The table below lists the density of states near the Fermi level and volume per atom of 13 crystals of space group Imm2, as calculated with PBE in VASP.

```
crystal      DOS within 0.2 eV of the Fermi level (states/eV per atom)  volume per atom (Å³)
TiNbVN3                                                          0.552                 9.780
HfTiCrN3                                                         0.356                10.179
TaSi4C5                                                          0.192                11.214
ZrHfTiN3                                                         0.397                11.229
TaNbCN                                                           0.524                11.243
Ti2Mo2CN                                                         0.843                12.734
CoNiIrSi6                                                        0.274                13.904
Ga3AsN2                                                          0.048                15.038
Ta2Si3Ge3C2                                                      0.395                16.260
Sr2IrS2O2                                                        0.498                18.771
CaZrGa2Si2                                                       0.260                19.092
CaZrSi2As2                                                       0.495                20.794
Ca2MgPdPt                                                        0.425                22.759
```

The highest density of states near the Fermi level in this set belongs to Ti2Mo2CN (0.843 states/eV per atom), and the lowest density of states near the Fermi level belongs to Ga3AsN2 (0.048 states/eV per atom). Sorting the table by volume per atom does not bring the density of states near the Fermi level into any recognisable order. Averaged over the 4 crystals that contain titanium, the density of states near the Fermi level is 0.537 states/eV per atom. For the rest of the table the mean is 0.346 states/eV per atom.